Computed band gap and effective electron mass for crystals that contain oxygen

Calculations with PBEsol+U, run in VASP, supply the band gap and effective electron mass of the 7 crystals that contain oxygen in the table. The crystal structures rest on a relaxation with PBE, carried out before the present calculations. The mean atomic mass does not come from the calculations but follows directly from the formula.

<table>
<tr><th>crystal</th><th>mean atomic mass (u)</th><th>band gap (eV)</th><th>electron mass (mₑ)</th></tr>
<tr><td>Sc2AlGaO6 (R3)</td><td>28</td><td>4.452</td><td>0.586</td></tr>
<tr><td>Ca2TiSnO6 (I4/m)</td><td>34</td><td>3.131</td><td>0.629</td></tr>
<tr><td>Mg2HfTiO6 (P4/mmm)</td><td>37</td><td>0.535</td><td>0.266</td></tr>
<tr><td>Zr2HfSnO8 (Pmm2)</td><td>51</td><td>2.354</td><td>0.451</td></tr>
<tr><td>Gd2AlGaO6 (R-3)</td><td>51</td><td>4.521</td><td>0.476</td></tr>
<tr><td>HfGeO4 (I4_1md)</td><td>53</td><td>1.678</td><td>0.317</td></tr>
<tr><td>LaSc2BiO6 (R32)</td><td>53</td><td>1.828</td><td>0.494</td></tr>
</table>

The effective electron mass and the band gap mostly rise together in this table. Ca2TiSnO6 and Gd2AlGaO6 run against this trend: Ca2TiSnO6 has the larger effective electron mass (0.629 mₑ against 0.476 mₑ), yet its band gap is smaller, 3.131 eV against 4.521 eV.